Work function and mean nearest-neighbour distance of films with (010) faces

Here are 6 films with (010) faces, each with its work function and mean nearest-neighbour distance. The numbers come from calculations with r2SCAN, run in VASP.

```
crystal,crystal structure,film,work function (eV),mean nearest-neighbour distance (Å)
TaNb3O8(010),Cmmm,7.0 Å,3.8,1.9436
AlCuAg2(010),Cm,7.4 Å,4.3,2.5562
PbTe(010),NiAs type,3.9 Å,4.5,3.1568
NiRuGe2(010),Pmn2_1,5.6 Å,4.7,2.3921
MoP2(010),Cmc2_1,5.6 Å,4.9,2.2756
Zr2HfTiO8(010),Cmmm,3.4 Å,5.7,1.9938
```

The mean nearest-neighbour distance spans a range from 1.9436 Å for TaNb3O8(010) to 3.1568 Å for PbTe(010). For this set of crystals, the work function does not track the mean nearest-neighbour distance.